For 11 crystals that contain aluminium we calculated the minimum direct gap, bulk modulus, shear modulus and formation energy with r2SCAN in GPAW, and the table collects the results.

```
crystal        structure  minimum direct gap (eV)  bulk modulus (GPa)  shear modulus (GPa)  formation energy (eV/atom)
AlN            NiAs type                      5.9              261.67                  195                     −1.2553
AlN             wurtzite                      4.9              211.99                  132                     −1.6106
AlN          zinc blende                      4.9              211.21                  131                     −1.5864
Al4AsP3               Pm                      2.2               86.61                   48                     −0.7147
AlAs            wurtzite                      2.3               76.28                   44                     −0.6296
Al4SbAsP2          P-42m                      0.9               76.10                   44                     −0.5510
Al4SbAs3           P-43m                      1.1               70.13                   41                     −0.5161
Al2AgAsSe2         I-4m2                      1.4               63.85                   23                     −0.6777
LiAlGe      half-Heusler                      1.9               61.74                   57                     −0.3464
ZnAlSbSe             R3m                      0.6               56.22                   30                     −0.5339
Al3GaH12            R-3m                      3.7               36.53                   33                      0.0317
```

The shear modulus is highest for AlN (NiAs type) (195 GPa) and lowest for Al2AgAsSe2 (23 GPa). If you sort by shear modulus, the bulk modulus tends to climb along with it. It is a tendency, not a strict rule. LiAlGe and AlAs go against the trend. LiAlGe has the higher shear modulus of the two (57 GPa versus 44 GPa), but its bulk modulus of 61.74 GPa is lower than the 76.28 GPa we get for AlAs. For the 3 crystals that contain nitrogen, the shear modulus averages 153 GPa, compared with 40 GPa for the remaining ones.